Using PBEsol in the unnamed code, I worked out the distance to the site's neighbours, maximum gap near the Fermi level and change in volume per atom for 7 point defects in crystals that contain selenium, and these calculated values make up the table below.

```
crystal      crystal structure                      defect  mean distance to neighbours (Å)  max. gap near the Fermi level (eV)  change in volume (%)
Th2SeN2                 I4/mmm  Br-doped, cell of 25 atoms                           3.7048                                1.79                   0.6
Bi2SeO2                 I4/mmm                      10% In                           2.2509                                0.69                  -1.1
Ga2Se3                      Cc  Cl-doped, cell of 50 atoms                           2.5318                                1.00                   0.9
Zn2Cd2SeS3                 R3m  Hg-doped, cell of 48 atoms                           2.5193                                0.39                   0.1
CdAg2SnSeS3                 Cm                    8.33% Cl                           2.7439                                0.33                   1.3
Zn5TeSe4                 I-4m2                      10% Sb                           2.8960                                0.43                   4.2
BaScCuSe3                 Cmcm  As-doped, cell of 36 atoms                           2.3611                                0.42                   0.0
```

The data suggest that the distance to the site's neighbours tends to increase with the change in volume per atom, even if not every crystal follows this. CdAg2SnSeS3 with 8.33% Cl and Br-doped Th2SeN2 are a case where the tendency fails, since CdAg2SnSeS3 with 8.33% Cl has the larger change in volume per atom (1.3 % compared with 0.6 %) but a distance to the site's neighbours that is smaller (2.7439 Å compared with 3.7048 Å). Of the crystals in the table, Br-doped Th2SeN2 has the largest distance to the site's neighbours (3.7048 Å) and Bi2SeO2 with 10% In has the smallest distance to the site's neighbours (2.2509 Å).